Table of density, density of states near the Fermi level and formation energy for crystals of two elements

The table below lists the density, density of states near the Fermi level and formation energy of 7 crystals of two elements, as calculated with PBEsol in GPAW.

```
crystal    structure  density (g/cm³)  DOS within 0.2 eV of the Fermi level (states/eV per atom)  formation energy (eV/atom)
MnSi     zinc blende              3.7                                                        0.6                      0.8419
Ge3C          Pmn2_1              5.6                                                        0.1                      0.4238
SnSb       CsCl type              7.6                                                        0.6                      0.0866
MnFe3           R-3m              8.5                                                        1.2                      0.0597
CoTe       NiAs type              9.3                                                        0.8                     -0.1297
Cu3Pd     Cu3Au type             10.0                                                        0.4                     -0.0965
SrAu5         P6/mmm             14.1                                                        0.3                     -0.4371
```

The formation energies roughly run against the densities, with the lower formation energies found mostly among the crystals of higher density. This does not hold for Cu3Pd compared with CoTe. With a higher density, 10.0 g/cm³ versus 9.3 g/cm³, Cu3Pd nonetheless has a higher formation energy, -0.0965 eV/atom versus -0.1297 eV/atom. The lowest formation energy was calculated for SrAu5, -0.4371 eV/atom, whereas MnSi reaches the highest formation energy in the set, 0.8419 eV/atom.